We report ionisation energy, minimum direct gap and electron affinity of 6 films that contain bismuth, all computed with PBE+D3(BJ) using VASP. The calculations use structures previously relaxed with PBEsol.

```
crystal,crystal structure,film,ionisation energy (eV),minimum direct gap (eV),electron affinity (eV)
CdBiBrO2(010),P2_1/m,4.2 Å,6.618,3.058,3.56
NaBiS2(11-20),R-3m,4.0 Å,4.833,2.588,2.50
Bi2O3(0001),R-3c,6.9 Å,3.970,2.131,1.84
Bi2SO2(101),I4/mmm,7.3 Å,4.862,2.053,2.82
Al2BiAs(11-20),R3m,4.2 Å,5.048,1.671,3.55
AgBiO2(010),C2/m,8.8 Å,4.543,1.238,3.30
```

A larger electron affinity tends to go with a higher ionisation energy. One departure: AgBiO2(010) exceeds NaBiS2(11-20) in electron affinity (3.30 eV against 2.50 eV), while its ionisation energy of 4.543 eV is lower than the 4.833 eV of NaBiS2(11-20).